Summary of electron affinity, surface energy and band gap in films with (010) faces that contain phosphorus

For 14 films with (010) faces that contain phosphorus, we calculated the electron affinity, surface energy and band gap with PBE, using VASP, and collect the results here.

| crystal | crystal structure | film | electron affinity (eV) | surface energy (J/m²) | band gap (eV) |
|---|---|---|---|---|---|
| Al2InP3(010) | Imm2 | 12.0 Å | 4.41 | 0.88 | 1.1 |
| Al4As3P(010) | Cm | 6.0 Å | 5.05 | 0.79 | 0.3 |
| AlGa5P6(010) | Cm | 5.8 Å | 5.00 | 0.78 | 0.5 |
| AlGa3AsP3(010) | Cm | 5.9 Å | 4.91 | 0.77 | 0.5 |
| Si2P2O(010) | Cmc2_1 | 9.5 Å | 4.17 | 0.72 | 1.1 |
| AlGa2P3(010) | Imm2 | 17.5 Å | 4.34 | 0.72 | 1.1 |
| Al3GaAs3P(010) | Cm | 8.0 Å | 4.17 | 0.70 | 1.2 |
| Ga4As3P(010) | Cm | 10.1 Å | 4.12 | 0.60 | 0.9 |
| GaIn2AsP2(010) | Imm2 | 8.3 Å | 4.07 | 0.56 | 0.9 |
| Al4SbAsP2(010) | Cm | 4.1 Å | 3.69 | 0.53 | 2.0 |
| AlTlAsP(010) | Pm | 6.2 Å | 4.49 | 0.47 | 0.6 |
| AlIn4SbP4(010) | Cm | 4.2 Å | 3.63 | 0.43 | 1.7 |
| BaPSe3(010) | P2_1/c | 8.1 Å | 4.18 | 0.35 | 0.1 |
| P2Te3(010) | Pnma | 3.8 Å | 3.77 | 0.03 | 1.2 |

As the surface energy rises, the electron affinity mostly rises too, though not in every case. Despite a surface energy of 0.72 J/m², higher than the 0.47 J/m² of AlTlAsP(010), Si2P2O(010) has an electron affinity of 4.17 eV, which is smaller than the 4.49 eV of AlTlAsP(010). The highest surface energy in the table belongs to Al2InP3(010) (0.88 J/m²), the lowest to P2Te3(010) (0.03 J/m²).